## Effective hole mass, mean nearest-neighbour distance and density of crystals of space group R3 that contain oxygen

This brief covers 14 crystals of space group R3 that contain oxygen. Their effective hole mass, mean nearest-neighbour distance and density were calculated with PBEsol, run in Quantum ESPRESSO 7.5. Whether each of these crystals can actually be made is not settled by such calculations. Some are known only on paper.

```
crystal     hole mass (mₑ)  mean nearest-neighbour distance (Å)  density (g/cm³)
BaSrScBiO6           3.261                               2.1913            6.730
NaTa2AgO6            1.998                               2.0656            8.194
ZrTiCd2O6            1.486                               2.0267            6.138
ScFeBiSbO6           5.867                               2.0249            6.736
AlIn3O6              2.443                               1.9942            6.755
LiTa2AuO6            1.372                               1.9928            9.629
Sc2AlGaO6            1.561                               1.9564            4.545
InFe3O6              1.818                               1.9383            6.019
Li7NbO6              1.203                               1.9196            3.082
Li7TaO6              1.168                               1.9149            4.240
ScAl2GaO6            1.639                               1.8995            4.637
ScAl3O6              1.190                               1.8877            3.986
Li7VO6               1.082                               1.8805            2.737
Li2TaPO6             2.267                               1.7905            6.026
```

Where the effective hole mass is larger, the density is mostly higher too. Compare Li2TaPO6 with LiTa2AuO6: the effective hole mass is 2.267 mₑ against 1.372 mₑ, so larger for Li2TaPO6, while the density of Li2TaPO6 is lower, 6.026 g/cm³ against 9.629 g/cm³. The effective hole mass shows no steady trend down the group: Li7VO6 1.082 mₑ, Li7NbO6 1.203 mₑ, Li7TaO6 1.168 mₑ. Of all the entries, ScFeBiSbO6 has the largest effective hole mass, at 5.867 mₑ. The smallest effective hole mass, 1.082 mₑ, is found for Li7VO6.